Computed values for point defects in crystals that contain nitrogen: maximum atomic spin moment and gap between filled and empty levels

Listed here are 16 point defects in crystals that contain nitrogen with their maximum atomic spin moment and gap between filled and empty levels, all calculated with PBE using GPAW. Each structure had first been relaxed with PBEsol.

```
crystal      crystal structure                                                                defect  max. spin moment of an atom (μB)  gap between filled and empty levels (eV)
Ge2SiN4                  I-42d                                            Ga-doped, cell of 28 atoms                              0.04                                     0.000
BN                           –                                     Se-doped, sheet, cell of 32 atoms                              0.05                                     0.468
Al2GaN3                     Cm                             N vacancy (site 2 of 6), cell of 35 atoms                              0.07                                     0.000
Ga3AlN4                   P3m1    Cd-doped, +3% biaxial strain in the (0001) plane, cell of 32 atoms                              0.07                                     0.000
AlGa2N3                  I-4m2                                            Ge-doped, cell of 30 atoms                              0.13                                     0.000
Si2GeN4                     Cc                                            Sb-doped, cell of 28 atoms                              0.16                                     0.000
SiGeN2O                     Cm                   N vacancy (next to 1 Ge and 2 Si), cell of 29 atoms                              0.16                                     0.626
TaNbAl2N4O2                 P1                                            Si-doped, cell of 30 atoms                              0.18                                     0.621
BaSi6N8                   Imm2                                                               12.5% C                              0.21                                     0.351
Al2GaInN4                   Pm                                          In vacancy, cell of 31 atoms                              0.23                                     0.175
GaAlN2                    P3m1                                          Al vacancy, cell of 35 atoms                              0.24                                     0.281
GaInN2                    P3m1                                          In vacancy, cell of 35 atoms                              0.26                                     0.098
Si3Ge3N8                   P-6                                          Ge vacancy, cell of 27 atoms                              0.32                                     0.000
TiSiN2O                     Cc                                                                25% Cl                              0.40                                     0.253
GaAl3N4                  Pm-3m                                            Ti-doped, cell of 32 atoms                              0.68                                     0.000
AlBN2                     P3m1  Fe-doped, −1.6% biaxial strain in the (0001) plane, cell of 36 atoms                              3.35                                     0.651
```

There is no evident connection here between gap between filled and empty levels and maximum atomic spin moment. The 3 crystals that contain oxygen have a mean gap between filled and empty levels of 0.500 eV, against 0.156 eV for the rest.